### Crystals with the hcp structure: calculated c-axis Drude plasma energy and product of resistivity and mean free path

The following data cover 11 crystals with the hcp structure. For each crystal they give the c-axis Drude plasma energy and product of resistivity and mean free path, calculated with LDA in FLEUR. The geometries used here come from an earlier relaxation with PBEsol.

| crystal | c-axis Drude plasma energy (eV) | resistivity × mean free path (×10⁻¹⁶ Ω m²) |
|---|---|---|
| Cd | 8.4 | 12.11 |
| Hf | 4.4 | 13.53 |
| Ru | 9.6 | 4.58 |
| Be | 4.7 | 19.65 |
| In | 10.6 | 7.50 |
| Mg | 8.3 | 9.32 |
| Re | 9.0 | 5.69 |
| Ti | 4.0 | 11.34 |
| Lu | 5.5 | 9.33 |
| Os | 9.5 | 5.47 |
| Sc | 5.1 | 8.61 |

Be shows the largest product of resistivity and mean free path in the table, with 19.65 ×10⁻¹⁶ Ω m². Ru lies at the other end, with 4.58 ×10⁻¹⁶ Ω m². Where the c-axis Drude plasma energy is higher, the product of resistivity and mean free path is usually smaller. A counterexample is found in Cd and Sc. With 8.4 eV against 5.1 eV, Cd has the higher c-axis Drude plasma energy. With 12.11 ×10⁻¹⁶ Ω m² against 8.61 ×10⁻¹⁶ Ω m², its product of resistivity and mean free path is still larger than that of Sc.